### Crystals that contain hafnium: band gap and effective electron mass

Calculations with TASK in GPAW 26.7.0 gave the band gap and effective electron mass of the 6 crystals that contain hafnium in this table. All crystal structures had first been relaxed with HSE06.

| crystal | structure | band gap (eV) | electron mass (mₑ) |
|---|---|---|---|
| HfO2 | P4_2/nmc | 6.0 | 0.86 |
| HfS2 | P4_2/nmc | 1.8 | 0.51 |
| HfCdCu2S4 | I-42m | 1.7 | 0.70 |
| Zr2HfSiC4 | P3m1 | 1.3 | 0.54 |
| HfSe2 | P4_2/nmc | 1.2 | 0.49 |
| HfCd2Cu4SnS8 | Amm2 | 1.2 | 0.28 |

As a tendency, the band gap is larger where the effective electron mass is larger. HfCdCu2S4 and HfS2 go against it. Although the effective electron mass of HfCdCu2S4 (0.70 mₑ) is larger than that of HfS2 (0.51 mₑ), its band gap (1.7 eV) is smaller than the 1.8 eV of HfS2. Across HfO2 6.0 eV, HfS2 1.8 eV, HfSe2 1.2 eV, where one element moves down its group, the band gap drops step by step.